Computed surface energy and mean nearest-neighbour distance for a set of films with (111) faces

For 14 films with (111) faces, the table reports surface energy and mean nearest-neighbour distance as obtained from calculations with PBE. These calculations were carried out in the unnamed plane-wave code.

| crystal | crystal structure | film | surface energy (J/m²) | mean nearest-neighbour distance (Å) |
|---|---|---|---|---|
| W(111) | bcc | 21.1 Å | 3.543 | 2.682 |
| Ta(111) | bcc | 22.0 Å | 2.743 | 2.806 |
| Co(111) | fcc | 4.1 Å | 2.049 | 2.395 |
| Ni3Pt(111) | Cu3Au type | 4.2 Å | 1.764 | 2.513 |
| Fe3Ge(111) | Cu3Au type | 4.2 Å | 1.564 | 2.471 |
| Cu3Pt(111) | Cu3Au type | 6.5 Å | 1.414 | 2.600 |
| CoSi2(111) | fluorite | 6.2 Å | 1.390 | 2.296 |
| Pd(111) | fcc | 15.9 Å | 1.292 | 2.785 |
| La3In(111) | Cu3Au type | 14.7 Å | 0.738 | 3.464 |
| InAg3(111) | Cu3Au type | 14.7 Å | 0.585 | 2.971 |
| SrF2(111) | fluorite | 10.2 Å | 0.342 | 2.516 |
| CdF2(111) | fluorite | 12.7 Å | 0.318 | 2.374 |
| In(111) | bcc | 7.7 Å | 0.307 | 3.170 |
| Li2Se(111) | antifluorite | 17.4 Å | 0.286 | 2.578 |

The table shows no clear relation between the surface energy and the mean nearest-neighbour distance. Averaged over the 3 crystals that contain indium, the surface energy is 0.543 J/m². For the rest of the table the mean is 1.519 J/m². Of the crystals listed, W(111) has the highest surface energy, at 3.543 J/m². The lowest surface energy belongs to Li2Se(111), at 0.286 J/m².